This log entry collects the defect formation energy, maximum shift of a host atom and outward shift of the neighbours of 7 point defects in crystals that contain nickel, calculated at the PET-OMat-S level in UPET.

```
crystal	crystal structure	defect	defect formation energy (eV)	max. shift of a host atom (Å)	mean outward shift of neighbours (Å)
Al4CoNiRh2	P4/mmm	Al-on-Co antisite, cell of 32 atoms	1.4	0.115	0.115
SrGa2NiPt	P4/nmm	Ga vacancy (4-fold site), cell of 29 atoms	1.5	0.104	0.066
CoNiSi4	R-3m	Ni-on-Si antisite (10-fold site), cell of 24 atoms	0.7	0.067	-0.009
CoNiCu	P3m1	Ni vacancy, cell of 26 atoms	1.6	0.043	-0.026
Fe2Ni	I4/mmm	Ni vacancy, −0.5% biaxial strain in the (001) plane, cell of 26 atoms	1.9	0.045	-0.028
Al5NiW2	P4/mmm	Al vacancy (next to 6 Al, 2 Ni and 4 W), cell of 31 atoms	2.4	0.154	-0.059
V13Ni3	P4/mmm	Ni vacancy (site 2 of 3), cell of 31 atoms	2.1	0.131	-0.131
```

There is a general tendency for a larger outward shift of the neighbours to come with a lower defect formation energy. Compared with the Ni-on-Si antisite in CoNiSi4, the Al-on-Co antisite in Al4CoNiRh2 has a larger outward shift of the neighbours, 0.115 Å against −0.009 Å, and nevertheless a higher defect formation energy, 1.4 eV against 0.7 eV. Neutral defects throughout, and the energies assume atoms are exchanged with the pure elements.